## Survey of electronic permittivity and density in crystals of space group R-3

Listed below are 15 crystals of space group R-3 with their electronic permittivity and density. All values were computed with r2SCAN using the unnamed plane-wave code.

```
crystal    electronic relative permittivity  density (g/cm³)
TaNbH2O6                               6.53             6.92
La2MgTiO6                              4.85             6.10
LiBiO3                                 4.48             7.05
La2MgGeO6                              4.38             6.66
HfZnO3                                 4.33             8.41
Ba2LaTaO6                              4.31             7.08
HfCdO3                                 4.29             8.57
SrHfO3                                 3.63             7.05
CaSnO3                                 3.58             5.14
CaGeO3                                 3.54             4.61
ZnSiO3                                 3.54             5.24
TiZnF6                                 2.54             3.65
ZrZnF6                                 2.22             3.78
HfZnF6                                 2.20             5.13
NbGaF6                                 2.15             2.54
```

Crystals with a higher electronic permittivity tend to have a higher density as well. TaNbH2O6 and HfCdO3 depart from this. TaNbH2O6 has the higher electronic permittivity (6.53 against 4.29), yet its density is lower (6.92 g/cm³ against 8.57 g/cm³).